Calculations with PET-OMAD-S, carried out in UPET, provided the mean nearest-neighbour distance, density and minimum optical phonon frequency of the 13 crystals that contain aluminium given in the table.

| crystal | structure | mean nearest-neighbour distance (Å) | density (g/cm³) | min. optical phonon at Γ (cm⁻¹) |
|---|---|---|---|---|
| Al6AsP5 | Pm | 2.3728 | 2.6 | 74.37 |
| ScAl2B5P8 | Cm | 2.0662 | 2.9 | 116.03 |
| Al5As2P3 | R3m | 2.3888 | 2.9 | 54.01 |
| SrAl4 | I4/mmm | 2.7776 | 3.0 | 65.33 |
| RbYAl8 | C2/m | 2.7400 | 3.0 | 73.72 |
| Sc3Al2GaN6 | Cm | 1.9492 | 3.8 | 123.88 |
| YAl2InN4 | Cm | 1.9633 | 4.8 | 103.16 |
| AlGa2SbAs2 | Pmn2_1 | 2.4835 | 4.9 | 47.59 |
| AlGa4As5 | Imm2 | 2.4529 | 5.0 | 58.58 |
| AlIn5Sb4P2 | P3m1 | 2.6481 | 5.2 | 23.52 |
| AlGa4Sb4N | R3m | 2.4278 | 5.5 | -124.58 |
| AlGa3 | P4/mmm | 2.8592 | 5.7 | 38.67 |
| AlWN2 | P-6m2 | 2.1151 | 10.4 | -131.37 |

The highest minimum optical phonon frequency in the table is found for Sc3Al2GaN6, at 123.88 cm⁻¹, and the lowest for AlWN2, at -131.37 cm⁻¹. In general, a higher minimum optical phonon frequency is accompanied by a lower density. This trend is not followed by YAl2InN4 and Al5As2P3. For YAl2InN4, the minimum optical phonon frequency is 103.16 cm⁻¹ and the density is 4.8 g/cm³, while for Al5As2P3 they are 54.01 cm⁻¹ and 2.9 g/cm³. Thus the minimum optical phonon frequency of YAl2InN4 is higher, but its density is higher. Sc3Al2GaN6 and Al6AsP5 constitute a further exception. The minimum optical phonon frequency of Sc3Al2GaN6 (123.88 cm⁻¹) is higher than that of Al6AsP5 (74.37 cm⁻¹), but its density (3.8 g/cm³) is higher than that of Al6AsP5 (2.6 g/cm³). Among the crystals in the table, 3 contain antimony. Their mean minimum optical phonon frequency is -17.82 cm⁻¹, while that of the others is 57.64 cm⁻¹. Imaginary phonon frequencies are listed as negative numbers in the table. Their presence shows that the structure is not stable in the given form.